### Table of band gaps for crystals of 5 elements

The table below lists the band gaps of 7 crystals of 5 elements, calculated with PBEsol in ABINIT. The crystal structures had been relaxed with PBE beforehand. Mean atomic masses are also listed. They follow from the formula of each crystal rather than from the calculations.

| crystal | mean atomic mass (u) | band gap (eV) |
|---|---|---|
| BaSrLi2B6S12 (P1) | 31.29 | 2.75 |
| YScSiGeO7 (P1) | 31.51 | 4.42 |
| ZrHfTiGeO8 (I-4) | 43.18 | 3.17 |
| ScAlGaInS6 (R3) | 44.88 | 1.52 |
| TiTaVMoSi8 (Pmm2) | 50.03 | 0.00 |
| MgSnPb4Se4S2 (P2/m) | 112.65 | 0.00 |
| ScBiSb2Te4Se2 (Pm) | 116.58 | 0.71 |

The mean atomic mass and the band gap show a broad tendency to run in opposite directions. Crystals with a higher mean atomic mass mostly have a smaller band gap. The trend does not hold for all pairs. The mean atomic mass of ScBiSb2Te4Se2 is higher than that of TiTaVMoSi8 (116.58 u against 50.03 u), but its band gap is larger (0.71 eV against 0.00 eV).